**Computed maximum shift of a host atom, defect formation energy and outward shift of the neighbours of point defects in crystals that contain molybdenum**

The following table gives the maximum shift of a host atom, defect formation energy and outward shift of the neighbours for 14 point defects in crystals that contain molybdenum. These values come from PBEsol calculations carried out in Quantum ESPRESSO.

| crystal | crystal structure | defect | max. shift of a host atom (Å) | defect formation energy (eV) | mean outward shift of neighbours (Å) |
|---|---|---|---|---|---|
| NiMoSi | half-Heusler | Mo-on-Si antisite, cell of 24 atoms | 0.178 | 1.194 | 0.2 |
| PtMoO4 | Cmmm | Mo vacancy, cell of 23 atoms | 0.182 | 4.176 | 0.1 |
| TiMoN | P3m1 | N vacancy, cell of 26 atoms | 0.069 | 3.318 | 0.1 |
| W2Mo2Si7Ge | Pm | Ge-on-Mo antisite (site 2 of 2), cell of 24 atoms | 0.091 | 5.541 | 0.1 |
| TaMoN2 | P-6m2 | Mo vacancy, cell of 35 atoms | 0.124 | -0.580 | 0.1 |
| TiMoN2 | P6_3/mmc | Mo vacancy, cell of 31 atoms | 0.167 | 3.199 | 0.0 |
| WMoN2 | P3m1 | W vacancy (site 1 of 2), cell of 31 atoms | 0.181 | 0.488 | 0.0 |
| WMo3N4 | P-6m2 | Mo vacancy (site 1 of 2), cell of 31 atoms | 0.168 | 1.280 | 0.0 |
| AlMo3 | Pm-3n | Mo vacancy, cell of 31 atoms | 0.076 | 3.664 | 0.0 |
| RuMo | WC type | Ru-on-Mo antisite, +1.6% biaxial strain in the (0001) plane, cell of 36 atoms | 0.025 | -0.576 | 0.0 |
| NbMo | Cmmm | Mo vacancy, −1.5% biaxial strain in the (100) plane, cell of 31 atoms | 0.070 | 3.532 | 0.0 |
| V2RuMo | Heusler | Mo vacancy, cell of 31 atoms | 0.045 | 2.375 | 0.0 |
| TaWMo2N4 | P3m1 | N vacancy (next to 1 Mo and 3 W), cell of 31 atoms | 0.118 | 1.252 | -0.1 |
| GaMo2C | P6_3/mmc | Mo vacancy, cell of 31 atoms | 0.102 | 1.443 | -0.1 |

The highest defect formation energy in the set belongs to the Ge-on-Mo antisite in W2Mo2Si7Ge, at 5.541 eV, while the Mo vacancy in TaMoN2 has the lowest defect formation energy, at -0.580 eV. In this table, the defect formation energy and the outward shift of the neighbours vary largely independently of each other.